## Minimum direct gaps across a set of crystals that contain indium

In VASP, with G0W0@PBEsol, the minimum direct gaps were calculated for 10 crystals that contain indium, and the table reports the results. The crystal structures had been relaxed with PBE+D3(BJ) before these calculations. The mean atomic mass is not a calculated result but follows from the formula.

| crystal | mean atomic mass (u) | minimum direct gap (eV) |
|---|---|---|
| InS (P-6m2) | 73 | 1.340 |
| In4TeSe2S (P3m1) | 97 | 0.690 |
| GaInS2 (R3m) | 62 | 1.828 |
| Ga3InSe3S (P3m1) | 74 | 1.457 |
| In2SeS (P3m1) | 85 | 1.018 |
| LiInO2 (P4/nmm) | 38 | 2.643 |
| VInP2Br2 (Pm) | 65 | 0.488 |
| GaInS2 (P-6m2) | 62 | 1.896 |
| In2SeS (P-3m1) | 85 | 1.154 |
| GaInSe2 (P-6m2) | 86 | 1.161 |

At 2.643 eV, the minimum direct gap of LiInO2 is the largest in the set. That of VInP2Br2, 0.488 eV, is the smallest. Taken over the whole table, a lower mean atomic mass is mostly found together with a larger minimum direct gap. With a minimum direct gap of 1.161 eV, GaInSe2 exceeds VInP2Br2 (0.488 eV) in this respect, yet the mean atomic mass of GaInSe2, 86 u, is higher than that of VInP2Br2, 65 u. The 5 crystals that contain selenium have a mean minimum direct gap of 1.096 eV, the others one of 1.639 eV.